## Calculated density and volume per atom of crystals that contain antimony

VASP was used with PBEsol to calculate the density and volume per atom of the 13 crystals that contain antimony tabulated below. The mean atomic mass is not a calculated result. It follows directly from the chemical formula.

<table>
<tr><th>crystal</th><th>structure</th><th>mean atomic mass (u)</th><th>density (g/cm³)</th><th>volume per atom (Å³)</th></tr>
<tr><td>Mg3SbP</td><td>Pmm2</td><td>45.13</td><td>2.993</td><td>25.0</td></tr>
<tr><td>Ca2SbBr</td><td>P-6m2</td><td>70.45</td><td>3.195</td><td>36.6</td></tr>
<tr><td>GaAlSb2</td><td>Pmn2_1</td><td>85.06</td><td>4.877</td><td>29.0</td></tr>
<tr><td>InAlSb2</td><td>R3m</td><td>96.33</td><td>5.018</td><td>31.9</td></tr>
<tr><td>Ba2Sr2BiSb</td><td>Imm2</td><td>130.11</td><td>5.397</td><td>40.0</td></tr>
<tr><td>Ga2In4Sb3As2P</td><td>C2</td><td>95.40</td><td>5.531</td><td>28.6</td></tr>
<tr><td>In4SbAs3</td><td>Pmm2</td><td>100.73</td><td>5.617</td><td>29.8</td></tr>
<tr><td>BaInSb</td><td>I4_1md</td><td>124.64</td><td>5.927</td><td>34.9</td></tr>
<tr><td>Sn2Sb2Te4Se</td><td>Cm</td><td>118.92</td><td>6.278</td><td>31.5</td></tr>
<tr><td>AlGaInSb2As</td><td>C222</td><td>88.33</td><td>6.447</td><td>22.8</td></tr>
<tr><td>BiSb3</td><td>R-3m</td><td>143.56</td><td>7.617</td><td>31.3</td></tr>
<tr><td>Pd2Sb2PI</td><td>P2_1</td><td>102.37</td><td>7.861</td><td>21.6</td></tr>
<tr><td>Bi2SbAs</td><td>Pm</td><td>153.66</td><td>8.464</td><td>30.1</td></tr>
</table>

At 8.464 g/cm³, the density of Bi2SbAs is the highest in the table, whereas that of Mg3SbP, at 2.993 g/cm³, is the lowest. As a rule, though not without exception, a higher density is accompanied by a higher mean atomic mass in this set.

AlGaInSb2As and Ba2Sr2BiSb go against this tendency. The density of AlGaInSb2As is higher (6.447 g/cm³ compared with 5.397 g/cm³), but its mean atomic mass, at 88.33 u, is lower than the 130.11 u of Ba2Sr2BiSb. Density is mean atomic mass over volume per atom, so the lower density of Ba2Sr2BiSb comes from the extra room its atoms take up (40.0 Å³, against 22.8 Å³ for AlGaInSb2As), even though they are heavier. Taking only the 3 crystals that contain bismuth, the mean density comes to 7.159 g/cm³. The other crystals give a mean of 5.374 g/cm³.